Computed outward shift of the neighbours, defect formation energy and maximum shift of a host atom for point defects in crystals that contain tin

Runs in Quantum ESPRESSO with LDA gave the outward shift of the neighbours, defect formation energy and maximum shift of a host atom of the 7 point defects in crystals that contain tin listed in the table.

```
crystal      crystal structure                                                defect  mean outward shift of neighbours (Å)  defect formation energy (eV)  max. shift of a host atom (Å)
SnSiO4                    Cmmm                          Si vacancy, cell of 23 atoms                                 0.198                         14.34                            0.3
CdSnO3                     R-3                          Sn vacancy, cell of 39 atoms                                 0.186                         11.47                            0.3
Si4Ge2SnC3                 R3m            Si vacancy (site 3 of 4), cell of 29 atoms                                 0.383                          4.68                            0.5
Sn2Pb3TeSe4               I4mm  Pb vacancy (next to 5 Se and 1 Te), cell of 29 atoms                                 0.022                          2.13                            0.3
CaCdSn                   P-62m  Sn vacancy (next to 6 Ca and 3 Cd), cell of 26 atoms                                −0.095                          1.90                            0.2
SnTe                 rock salt                   Sn-on-Te antisite, cell of 32 atoms                                −0.086                          1.73                            0.1
SiGeSnN4                P2_1/m                   Si-on-Ge antisite, cell of 28 atoms                                −0.083                         −2.45                            0.1
```

The largest outward shift of the neighbours in the table was found for the Si vacancy in Si4Ge2SnC3, at 0.383 Å. The smallest outward shift of the neighbours was that of the Sn vacancy in CaCdSn, at −0.095 Å. In most cases, a crystal with a larger maximum shift of a host atom also showed a larger outward shift of the neighbours. The Sn vacancy in CaCdSn and the Si-on-Ge antisite in SiGeSnN4 were one exception. Although the Sn vacancy in CaCdSn had the larger maximum shift of a host atom (0.2 Å, against 0.1 Å for the Si-on-Ge antisite in SiGeSnN4), its outward shift of the neighbours of −0.095 Å was smaller than the −0.083 Å of the Si-on-Ge antisite in SiGeSnN4. The 3 crystals that contain silicon had a mean outward shift of the neighbours of 0.166 Å. The others had a mean of 0.007 Å.

The defects were neutral. Their energies were taken with atoms exchanged with the pure elements.